Crystals with the zinc-blende structure compared by density, shear modulus and lattice parameter a

Calculations with MACE-MPA-0 in MACE gave the density, shear modulus and lattice parameter a of the 19 crystals with the zinc-blende structure in this table.

| crystal | density (g/cm³) | shear modulus (GPa) | a (Å) |
|---|---|---|---|
| InBi | 6.858 | 12.50 | 6.7941 |
| InN | 6.598 | 46.88 | 5.0618 |
| CdO | 6.243 | 17.81 | 5.1503 |
| GeC | 5.686 | 114.82 | 4.6241 |
| CuI | 5.615 | 13.78 | 6.0846 |
| ZnO | 5.438 | 41.39 | 4.6323 |
| InSb | 5.438 | 16.91 | 6.6114 |
| InAs | 5.300 | 20.48 | 6.1954 |
| ZrC | 5.250 | 49.48 | 5.0738 |
| GaAs | 5.083 | 33.23 | 5.7391 |
| CdS | 4.560 | 14.18 | 5.9479 |
| InP | 4.530 | 28.54 | 5.9792 |
| LaAs | 4.497 | 2.23 | 6.8100 |
| CuCl | 4.103 | 9.36 | 5.4317 |
| GaP | 4.004 | 41.22 | 5.5075 |
| SiGe | 3.853 | 42.90 | 5.5787 |
| MgTe | 3.693 | 11.60 | 6.4887 |
| MgO | 2.744 | 51.21 | 4.6036 |
| MgS | 2.014 | 19.51 | 5.7068 |

At 114.82 GPa, the shear modulus of GeC is the highest. At 2.23 GPa, that of LaAs is the lowest. Where the lattice parameter a is larger, the shear modulus tends to be lower. Compare InAs and CuCl: InAs has the larger lattice parameter a (6.1954 Å, 5.4317 Å), but the higher shear modulus (20.48 GPa, 9.36 GPa). A near-equal lattice parameter a (4.6241 Å against 4.6323 Å) does not give GeC and ZnO a similar shear modulus. It is 114.82 GPa for GeC and 41.39 GPa for ZnO.